Calculated mean nearest-neighbour distance, density, formation energy and net spin moment per atom of crystals of space group P-6m2

Here we collect 10 crystals of space group P-6m2 together with their mean nearest-neighbour distance, density, formation energy and net spin moment per atom. Every value was calculated with PBE+D3(BJ), using GPAW 26.7.0.

| crystal | mean nearest-neighbour distance (Å) | density (g/cm³) | formation energy (eV/atom) | net moment per atom (μB) |
|---|---|---|---|---|
| ReWTe2Se2 | 2.615 | 9.8 | -0.0757 | 0.045 |
| VInTe4 | 2.845 | 7.0 | -0.0787 | 0.237 |
| VBiSe4 | 2.710 | 6.9 | -0.2360 | 0.166 |
| ScVTe4 | 2.799 | 6.5 | -0.5151 | 0.155 |
| NbReS4 | 2.424 | 6.4 | -0.8205 | 0.037 |
| VSbSe4 | 2.654 | 6.1 | -0.2637 | 0.153 |
| VAsSe4 | 2.575 | 5.9 | -0.2482 | 0.161 |
| NbFeAs2Cl2 | 2.465 | 5.7 | -0.4868 | 0.041 |
| VPSe4 | 2.517 | 5.5 | -0.2220 | 0.155 |
| VMo3S8 | 2.386 | 4.8 | -1.0132 | 0.067 |

The net spin moment per atom is largest for VInTe4, at 0.237 μB, and smallest for NbReS4, at 0.037 μB. On the whole, the mean nearest-neighbour distance is larger where the net spin moment per atom is larger, although this is a tendency and not a strict rule. VAsSe4 and VSbSe4 go against this. Although VAsSe4 has the larger net spin moment per atom of the two (0.161 μB and 0.153 μB), its mean nearest-neighbour distance of 2.575 Å is smaller than the 2.654 Å of VSbSe4. Of the crystals in the table, 7 contain vanadium. Their mean net spin moment per atom is 0.156 μB, while that of the others is 0.041 μB.